Below are electron–phonon coupling constant, c-axis phonon-limited resistivity at 300 K and mean nearest-neighbour distance of 9 crystals of space group I4/mmm that contain carbon, all computed with r2SCAN using the unnamed code.

| crystal | electron–phonon coupling λ | c-axis phonon-limited resistivity at 300 K (μΩ cm) | mean nearest-neighbour distance (Å) |
|---|---|---|---|
| Hf2TaC3 | 0.498 | 13.58 | 2.25 |
| Hf4CN3 | 0.544 | 23.43 | 2.26 |
| Zr4CN3 | 0.593 | 25.55 | 2.29 |
| Zr4CN2 | 0.709 | 40.10 | 2.27 |
| Hf3C2N | 0.389 | 12.86 | 2.29 |
| Ti3VC4 | 0.541 | 25.74 | 2.13 |
| Hf2TiC3 | 0.250 | 19.47 | 2.22 |
| Ti3C2N | 0.406 | 13.62 | 2.14 |
| Hf4CN2 | 0.759 | 34.23 | 2.24 |

Across these crystals, the electron–phonon coupling constant says little about the mean nearest-neighbour distance.